# Values of maximum shift of a host atom and outward shift of the neighbours for gallium vacancies

The maximum shift of a host atom and outward shift of the neighbours shown here for 15 gallium vacancies come from PBEsol calculations run in VASP.

```
crystal,crystal structure,defect,max. shift of a host atom (Å),mean outward shift of neighbours (Å)
Ga4InSb5,R3m,"Ga vacancy (site 4 of 4), cell of 29 atoms",1.97,-0.491
Ga3Sb2As,I-4m2,"Ga vacancy (next to 4 Sb), cell of 29 atoms",0.43,-0.420
Al2GaSb3,P3m1,"Ga vacancy (site 2 of 2), cell of 35 atoms",0.37,-0.355
AlGa3InSb5,R3m,"Ga vacancy (site 2 of 3), cell of 29 atoms",0.36,-0.341
GaAlSb2,Pm,"Ga vacancy (site 2 of 3), cell of 23 atoms",0.38,-0.284
AlGaInSb3,P3m1,"Ga vacancy, cell of 23 atoms",0.38,-0.284
Ga8As7N,R3,"Ga vacancy (site 3 of 4), cell of 31 atoms",0.91,-0.283
GaAl3As4,Cm,"Ga vacancy, cell of 31 atoms",0.27,-0.242
Al2Ga2SbAs3,R3m,"Ga vacancy (next to 4 As), cell of 31 atoms",0.23,-0.203
AlGa2InSe6,R3,"Ga vacancy (site 2 of 2), cell of 29 atoms",0.15,-0.082
AlGaMo6,Pm-3,"Ga vacancy, cell of 31 atoms",0.05,-0.050
LaGaO3,R-3c,"Ga vacancy, cell of 29 atoms",0.24,0.050
Ga2O3,Ia-3,"Ga vacancy (site 2 of 2), cell of 39 atoms",0.21,0.190
GaAl3N4,P3m1,"Ga vacancy, +3% biaxial strain in the (0001) plane, cell of 31 atoms",0.20,0.196
Ga5InN6,P3m1,"Ga vacancy (site 2 of 5), cell of 35 atoms",0.33,0.293
```

The largest maximum shift of a host atom in the table belongs to the Ga vacancy in Ga4InSb5, at 1.97 Å, and the smallest maximum shift of a host atom belongs to the Ga vacancy in AlGaMo6, at 0.05 Å. The outward shift of the neighbours and the maximum shift of a host atom mostly move in opposite directions, so a larger outward shift of the neighbours usually means a smaller maximum shift of a host atom. The Ga vacancy in Ga5InN6 doesn't follow this tendency: its outward shift of the neighbours is larger than that of the Ga vacancy in AlGa2InSe6 (0.293 Å against -0.082 Å), yet its maximum shift of a host atom is larger (0.33 Å against 0.15 Å). The 9 crystals that contain aluminium have a mean maximum shift of a host atom of 0.27 Å, the others one of 0.68 Å.